## Table: density of states near the Fermi level and volume per atom, crystals of space group Cmmm

Table of density of states near the Fermi level and volume per atom, calculated with MS2 in VASP 6.6.1, covering 11 crystals of space group Cmmm.

<table>
<tr><th>crystal</th><th>DOS within 0.2 eV of the Fermi level (states/eV per atom)</th><th>volume per atom (Å³)</th></tr>
<tr><td>NbMo</td><td>0.618</td><td>16.667</td></tr>
<tr><td>ZrHf</td><td>1.550</td><td>21.917</td></tr>
<tr><td>NbW</td><td>0.618</td><td>16.550</td></tr>
<tr><td>ZrTa3C4</td><td>0.295</td><td>11.406</td></tr>
<tr><td>ScHf</td><td>1.872</td><td>22.684</td></tr>
<tr><td>HfTa</td><td>1.593</td><td>19.149</td></tr>
<tr><td>NbRe</td><td>0.555</td><td>16.034</td></tr>
<tr><td>Ta3NbC4</td><td>0.318</td><td>11.085</td></tr>
<tr><td>HfTi</td><td>1.785</td><td>19.198</td></tr>
<tr><td>TiTa3C4</td><td>0.305</td><td>10.790</td></tr>
<tr><td>TaNb</td><td>1.410</td><td>17.840</td></tr>
</table>

The volume per atom broadly follows the density of states near the Fermi level: a higher density of states near the Fermi level usually comes with a larger volume per atom. Against the trend, HfTa has a volume per atom of 19.149 Å³, smaller than the 21.917 Å³ of ZrHf, even though its density of states near the Fermi level of 1.593 states/eV per atom is higher than the 1.550 states/eV per atom of ZrHf. The 3 crystals that contain carbon have a mean volume per atom of 11.094 Å³, the others one of 18.755 Å³. ScHf has the largest volume per atom, at 22.684 Å³. TiTa3C4 has the smallest, at 10.790 Å³.